# Numerical experiment: change in volume per atom and distance to the site's neighbours of antimony-doped crystals

Recorded below are the change in volume per atom and distance to the site's neighbours of 15 antimony-doped crystals. Every value was calculated with CHGNet 0.3.0+D3(BJ) using the chgnet package.

```
crystal     crystal structure                      defect  change in volume (%)  mean distance to neighbours (Å)
BiTeF                  P6_3mc  Sb-doped, cell of 24 atoms                  -0.4                            3.043
ZrHfSe2S2                P3m1  Sb-doped, cell of 24 atoms                  -2.3                            2.903
GaIn3Se4                 P3m1  Sb-doped, cell of 32 atoms                   0.6                            2.790
Mo2Se3S                  P3m1  Sb-doped, cell of 24 atoms                  -1.1                            2.787
Hg3AsSe4I              P6_3mc  Sb-doped, cell of 36 atoms                  -1.0                            2.750
ZrSe2               CdI2 type  Sb-doped, cell of 27 atoms                  -0.3                            2.740
Mo3TeSe4S                  Cm  Sb-doped, cell of 27 atoms                   0.3                            2.736
WMoSe3S                  P3m1  Sb-doped, cell of 24 atoms                   3.0                            2.704
ZrSnSe2S2                P3m1  Sb-doped, cell of 24 atoms                   0.6                            2.682
PtSn3S8                  C2/m  Sb-doped, cell of 24 atoms                   0.6                            2.656
SiSeS                    P3m1  Sb-doped, cell of 27 atoms                   3.0                            2.582
MgGeN2                   R-3m  Sb-doped, cell of 28 atoms                   5.4                            2.327
Si4SnC5                   R3m  Sb-doped, cell of 30 atoms                   3.5                            2.105
SiGe2Sn3N8               C2/m  Sb-doped, cell of 28 atoms                   0.4                            2.104
TiSiC2                   P3m1  Sb-doped, cell of 48 atoms                   1.8                            2.094
```

Sb-doped MgGeN2 shows the largest change in volume per atom in the table (5.4 %), Sb-doped ZrHfSe2S2 the smallest (-2.3 %). The distance to the site's neighbours and the change in volume per atom broadly run against each other: crystals whose distance to the site's neighbours is larger mostly have a smaller change in volume per atom. A departure from this is found for Sb-doped WMoSe3S and Sb-doped SiGe2Sn3N8. Although the distance to the site's neighbours of Sb-doped WMoSe3S is larger (2.704 Å versus 2.104 Å), its change in volume per atom is larger (3.0 % versus 0.4 %). Dividing the table by whether the crystals contain zirconium gives a mean change in volume per atom of -0.7 % for the 3 that do and 1.3 % for those that do not. The distance to the site's neighbours hardly separates Sb-doped Si4SnC5 (2.105 Å) from Sb-doped SiGe2Sn3N8 (2.104 Å), yet the change in volume per atom does, at 3.5 % and 0.4 %.